Table of energy of the first bright exciton, exciton binding energy and refractive index at 589 nm with excitons for crystals of three elements

The energy of the first bright exciton, exciton binding energy and refractive index at 589 nm with excitons given here for 7 crystals of three elements are results of HSE06+BSE calculations run in VASP. The crystal structures had been relaxed beforehand with a different method, PBEsol.

| crystal | structure | first bright exciton (eV) | binding energy of the lowest direct exciton (eV) | refractive index at 589 nm, with excitons |
|---|---|---|---|---|
| HfTiO4 | P2_1/m | 4.12 | 1.188 | 1.98 |
| LiTaO3 | R3c | 4.89 | 0.677 | 2.23 |
| MgTa2O6 | C2/m | 4.86 | 1.253 | 2.10 |
| MgNb2O6 | C2/m | 4.43 | 1.109 | 2.17 |
| Mg2GeO4 | I-42d | 4.41 | 0.764 | 1.75 |
| KTaO3 | R-3 | 4.65 | 1.646 | 1.95 |
| ZrHfO4 | P2_1/m | 5.18 | 0.973 | 1.86 |

Sorting by the energy of the first bright exciton gives no clear order in the exciton binding energy. The values of exciton binding energy span from 1.646 eV for KTaO3 down to 0.677 eV for LiTaO3. LiTaO3 and MgTa2O6 have nearly the same energy of the first bright exciton (4.89 eV and 4.86 eV) but clearly different exciton binding energies (0.677 eV and 1.253 eV).